# Crystals that contain chromium compared by Young's modulus and bulk modulus

For 9 crystals that contain chromium, we calculated the Young's modulus and bulk modulus with PBEsol, using SIESTA, and collect the results here.

| crystal | Young's modulus (GPa) | bulk modulus (GPa) |
|---|---|---|
| CsCrS2 (R-3m) | 91 | 61 |
| KCrS2 (R-3m) | 97 | 65 |
| VCr (CsCl type) | 186 | 245 |
| TiCrH (Amm2) | 196 | 183 |
| HfCrMo2 (P2/m) | 202 | 216 |
| TaCr (Cmmm) | 215 | 232 |
| CrN (rock salt) | 237 | 209 |
| CrWO6 (P4/mmm) | 307 | 236 |
| TiCr3N4 (Pm-3m) | 402 | 265 |

In this set, the Young's modulus is highest for TiCr3N4 (402 GPa) and lowest for CsCrS2 (91 GPa). As the Young's modulus rises, the bulk modulus mostly rises too, though not in every case. CrN runs against this trend: its Young's modulus is higher than that of VCr (237 GPa against 186 GPa), yet its bulk modulus, at 209 GPa, is lower than the 245 GPa of VCr.